Table of maximum zone-centre phonon frequency without LO shift, volume per atom and minimum optical phonon frequency for crystals with the Heusler structure that contain mercury

Calculated maximum zone-centre phonon frequency without LO shift, volume per atom and minimum optical phonon frequency for 6 crystals with the Heusler structure that contain mercury. Method: PET-OMAD-S. Code: UPET 0.3.1.

| crystal | max. phonon at Γ, no LO shift (cm⁻¹) | volume per atom (Å³) | min. optical phonon at Γ (cm⁻¹) |
|---|---|---|---|
| TiHgPd2 | 169.8 | 16.0 | 114.1 |
| Ta2HgMo | 178.4 | 17.4 | 103.8 |
| SrCdHg2 | 126.7 | 24.9 | 60.1 |
| SrTlHg2 | 110.6 | 26.6 | 59.6 |
| NaSrHg2 | 147.8 | 27.4 | 44.7 |
| SrCaHg2 | 148.8 | 27.9 | 49.6 |

As minimum optical phonon frequency goes up, volume per atom mostly goes down. A few rows do not fit. SrCaHg2 and NaSrHg2 go against this. Minimum optical phonon frequency: 49.6 cm⁻¹ for SrCaHg2, 44.7 cm⁻¹ for NaSrHg2. Volume per atom: 27.9 Å³ for SrCaHg2, 27.4 Å³ for NaSrHg2. So SrCaHg2 has the higher minimum optical phonon frequency but the larger volume per atom. Largest value of volume per atom is for SrCaHg2 (27.9 Å³). Smallest is for TiHgPd2 (16.0 Å³).